We calculate the volume per atom, density and density of states near the Fermi level of 11 elemental crystals with SCAN, using GPAW, and collect the results below.

| crystal | structure | volume per atom (Å³) | density (g/cm³) | DOS within 0.2 eV of the Fermi level (states/eV per atom) |
|---|---|---|---|---|
| Sn | diamond | 34.889 | 5.650 | 0.074 |
| Bi | Pm-3m | 33.629 | 10.319 | 0.523 |
| Tl | fcc | 29.224 | 11.613 | 0.592 |
| Sn | Pm-3m | 28.370 | 6.948 | 0.548 |
| As | Pm-3m | 19.545 | 6.365 | 0.408 |
| Nb | bcc | 17.813 | 8.661 | 1.474 |
| Ta | bcc | 17.619 | 17.053 | 1.290 |
| Ga | I4/mmm | 17.406 | 6.652 | 0.345 |
| Ag | hcp | 17.138 | 10.451 | 0.268 |
| Ag | fcc | 17.122 | 10.462 | 0.257 |
| Al | fcc | 16.131 | 2.777 | 0.372 |

Sn (diamond) tops the table in volume per atom with 34.889 Å³. Al sits at the bottom with 16.131 Å³. These results do not tie the density of states near the Fermi level to the volume per atom in any consistent way.